Each of the 7 crystals that contain oxygen in the table was calculated with PBEsol+D3(BJ) in the unnamed plane-wave code, and the table gives the resulting minimum optical phonon frequency, density and minimum direct gap.

| crystal | structure | min. optical phonon at Γ (cm⁻¹) | density (g/cm³) | minimum direct gap (eV) |
|---|---|---|---|---|
| KLaZr2O6 | I-42m | −97.1 | 5.65 | 3.8 |
| TiO2 | I4_1/amd | 142.2 | 3.97 | 2.5 |
| Mg2SiSnO6 | R3 | 199.4 | 4.93 | 3.7 |
| MgO2 | Pa-3 | 216.1 | 3.36 | 4.2 |
| ScZnGaO4 | R3m | 99.9 | 5.24 | 2.4 |
| InGaZnO4 | R3m | 86.2 | 6.48 | 1.2 |
| ZnAlGaO4 | R3m | 102.3 | 5.28 | 2.0 |

The highest minimum optical phonon frequency in the table belongs to MgO2 (216.1 cm⁻¹), the lowest to KLaZr2O6 (−97.1 cm⁻¹). In most pairs of crystals, the one with the higher density has the lower minimum optical phonon frequency. A departure from this pattern is seen for Mg2SiSnO6 and TiO2. Their densities are 4.93 g/cm³ and 3.97 g/cm³, so Mg2SiSnO6 has the higher density, but the minimum optical phonon frequencies are 199.4 cm⁻¹ and 142.2 cm⁻¹, so the minimum optical phonon frequency of Mg2SiSnO6 is higher.

Some frequencies in this phonon table are listed as negative. These are imaginary frequencies, and they indicate that the structure is not stable in the form given here.